### Mean nearest-neighbour distance, formation energy and band gap for crystals that contain yttrium

Calculations with PBE in VASP 6.6.1 gave the mean nearest-neighbour distance, formation energy and band gap shown here. The set covers 11 crystals that contain yttrium.

| crystal | mean nearest-neighbour distance (Å) | formation energy (eV/atom) | band gap (eV) |
|---|---|---|---|
| YMg2NbO6 (Cc) | 1.9746 | -2.8852 | 3.48 |
| Y2In3BN6 (Cm) | 2.0019 | -0.3913 | 0.38 |
| YScAlInN4 (P2/m) | 2.2144 | -1.0169 | 1.51 |
| Y5GaN6 (P-6m2) | 2.2741 | -1.3235 | 0.88 |
| KYAg8 (C2/m) | 2.8782 | -0.0050 | 0.00 |
| Y3ZnTlAs2P2 (Cmm2) | 2.6651 | -0.7949 | 0.98 |
| YAgPb (P-62m) | 3.0084 | -0.4133 | 0.00 |
| Y3Al3Ni2Pd (P-6) | 2.7084 | -0.7060 | 0.00 |
| Y12SiO20 (I23) | 2.1045 | -3.3069 | 3.16 |
| Y4NbBi2SbS14 (C2/m) | 2.5959 | -1.0143 | 0.00 |
| YGaBi2 (P3m1) | 2.8688 | -0.0917 | 0.00 |

In most cases, where the mean nearest-neighbour distance is larger, the band gap is smaller. Compare YScAlInN4 and Y2In3BN6. YScAlInN4 has the larger mean nearest-neighbour distance, 2.2144 Å against 2.0019 Å. Its band gap, 1.51 eV, is still larger than the 0.38 eV of Y2In3BN6. Mean nearest-neighbour distance: 1.9746 Å for YMg2NbO6, 2.0019 Å for Y2In3BN6. Band gap: 3.48 eV and 0.38 eV. Close in the first, clearly apart in the second. The mean nearest-neighbour distance spans from 1.9746 Å for YMg2NbO6 to 3.0084 Å for YAgPb.